### Calculated volume per atom, maximum zone-centre phonon frequency without LO shift and density of crystals that contain nickel

This table holds calculated volume per atom, maximum zone-centre phonon frequency without LO shift and density for 20 crystals that contain nickel. The method was SevenNet-l3i5, run in SevenNet.

| crystal | volume per atom (Å³) | max. phonon at Γ, no LO shift (cm⁻¹) | density (g/cm³) |
|---|---|---|---|
| LaAlNiSb (Pmn2_1) | 22.454 | 332 | 6.4 |
| Zr6In2Ni (P-62m) | 21.818 | 204 | 7.1 |
| Fe3NiSb4 (P2/m) | 17.119 | 233 | 8.6 |
| Zr2ZnNiGe2 (Immm) | 16.711 | 269 | 7.5 |
| Ni2PdPtGe4 (Pm) | 15.139 | 238 | 9.7 |
| NiPt3Si4 (Pmc2_1) | 14.592 | 390 | 10.8 |
| Nb2NiPtSi2 (P2_1/m) | 14.559 | 395 | 9.4 |
| NiMo (CsCl type) | 13.512 | 166 | 9.5 |
| NiPd (CsCl type) | 13.442 | 224 | 10.2 |
| Ni6Ir2Si7Ge (Pm) | 12.989 | 401 | 8.0 |
| TiNi3PtSi (P3m1) | 12.778 | 384 | 9.7 |
| Ni2Si (antifluorite) | 12.496 | 335 | 6.4 |
| Al3CoNiCu (Amm2) | 12.282 | 325 | 5.9 |
| Co2NiPdP2 (P-62m) | 11.893 | 468 | 8.0 |
| AlCoNiCu (I-4m2) | 11.569 | 326 | 7.5 |
| Mn6NiIrN2 (Fm-3m) | 11.552 | 546 | 8.7 |
| Fe2CoNi (Pmmm) | 11.429 | 228 | 8.3 |
| CrNi4 (I4/m) | 10.921 | 272 | 8.7 |
| NdCoNi2B4 (Pm) | 10.620 | 660 | 7.1 |
| CoNiB2 (Pmn2_1) | 7.942 | 687 | 7.3 |

The density is highest for NiPt3Si4 and lowest for Al3CoNiCu. The values are 10.8 g/cm³ and 5.9 g/cm³. Here the maximum zone-centre phonon frequency without LO shift does not follow the density in any clear pattern. Split the table in two. The 4 crystals that contain platinum average 9.9 g/cm³ in density. The others average 7.8 g/cm³. These calculations do not tell whether each crystal can be made. Some of them are only hypothetical.